This exercise uses calculated data for 12 crystals of space group I4mm that contain sulfur. The table gives densities of states near the Fermi level, obtained with PBEsol in Quantum ESPRESSO 7.5. The mean atomic masses require no calculation. They are taken from the formulas.

\begin{tabular}{lrr}
\hline
crystal & DOS within 0.2 eV of the Fermi level (states/eV per atom) & mean atomic mass (u) \\
\hline
Hg4PbSe2S3 & 0.37 & 126.4 \\
CdSn4Te3S2 & 0.21 & 103.4 \\
BaBiS2Br & 0.23 & 98.1 \\
Cd5TeSe2S2 & 0.14 & 91.2 \\
Cd4PbSe2S3 & 0.12 & 91.1 \\
SnPbSO2 & 0.35 & 78.0 \\
TaSbS5 & 0.42 & 66.1 \\
TaNbS5 & 0.44 & 62.0 \\
Ni6SbS2 & 0.82 & 59.8 \\
TaVS5 & 0.58 & 56.0 \\
Ni6SiS2 & 0.56 & 49.4 \\
VMoS5 & 0.63 & 43.9 \\
\hline
\end{tabular}

- There is a general trend between the mean atomic mass and the density of states near the Fermi level. It is not strict, but a higher mean atomic mass mostly means a lower density of states near the Fermi level.
- Hg4PbSe2S3 and Cd4PbSe2S3 run against this tendency. Although Hg4PbSe2S3 has the higher mean atomic mass (126.4 u, compared with 91.1 u for Cd4PbSe2S3), its density of states near the Fermi level of 0.37 states/eV per atom is higher than the 0.12 states/eV per atom of Cd4PbSe2S3.
- We find the same kind of exception for Ni6SbS2 and Ni6SiS2. Here Ni6SbS2 has the higher mean atomic mass, 59.8 u compared with 49.4 u. Its density of states near the Fermi level should then follow the tendency. Instead, the density of states near the Fermi level of Ni6SbS2 is higher, at 0.82 states/eV per atom compared with 0.56 states/eV per atom for Ni6SiS2.
- For Ni6SbS2 the density of states near the Fermi level is 0.82 states/eV per atom, the highest value in the table. For Cd4PbSe2S3 it is 0.12 states/eV per atom, the lowest value.
- Consider only the 3 crystals that contain cadmium. Their mean density of states near the Fermi level comes to 0.16 states/eV per atom. The remaining crystals give a mean of 0.49 states/eV per atom.